This record gives calculated distance to the site's neighbours and substitution energy for 14 antimony-doped crystals. The calculations were run in MACE with MACE-MPA-0.

| crystal | crystal structure | defect | mean distance to neighbours (Å) | substitution energy (eV) |
|---|---|---|---|---|
| Si5Sn | P2/m | Sb-doped, cell of 24 atoms | 2.65 | 0.1 |
| Au5Sn | R32 | Sb-doped, cell of 24 atoms | 3.02 | 0.4 |
| Si7Ge5 | Cm | Sb-doped, cell of 24 atoms | 2.59 | 0.5 |
| Si3Ge | P-4m2 | Sb-doped, cell of 32 atoms | 2.60 | 0.6 |
| MoSiC2 | P-4m2 | Sb-doped, cell of 32 atoms | 2.18 | 0.9 |
| MoTe2 | – | Sb-doped, sheet, cell of 36 atoms | 2.79 | 0.9 |
| Al3CuAs2Se2 | P-4m2 | Sb-doped, cell of 32 atoms | 2.61 | 1.0 |
| ZnCdTe2 | R3m | Sb-doped, cell of 28 atoms | 3.03 | 2.0 |
| Al2SeS | – | Sb-doped, sheet, cell of 36 atoms | 2.59 | 2.4 |
| MoN | P6_3/mmc | Sb-doped, cell of 32 atoms | 2.35 | 4.5 |
| SiGeO4 | Cmmm | Sb-doped, cell of 24 atoms | 2.00 | 4.7 |
| Si3SnO8 | C2/m | Sb-doped, cell of 36 atoms | 1.99 | 5.0 |
| Hf3TiO8 | P-43m | Sb-doped, cell of 48 atoms | 1.93 | 5.2 |
| Si3GeO8 | P-4 | Sb-doped, cell of 24 atoms | 1.96 | 5.8 |

The largest distance to the site's neighbours in the table belonged to Sb-doped ZnCdTe2, at 3.03 Å, and the smallest to Sb-doped Hf3TiO8, at 1.93 Å. A higher substitution energy mostly went together with a smaller distance to the site's neighbours.

Against the tendency, Sb-doped ZnCdTe2 shows a higher substitution energy than Sb-doped Si7Ge5 (2.0 eV vs. 0.5 eV), while its distance to the site's neighbours is larger (3.03 Å vs. 2.59 Å). The mean distance to the site's neighbours was 1.97 Å among the 4 crystals that contain oxygen and 2.64 Å among the rest. Defect energies were computed for neutral defects, with atoms exchanged against the pure elements.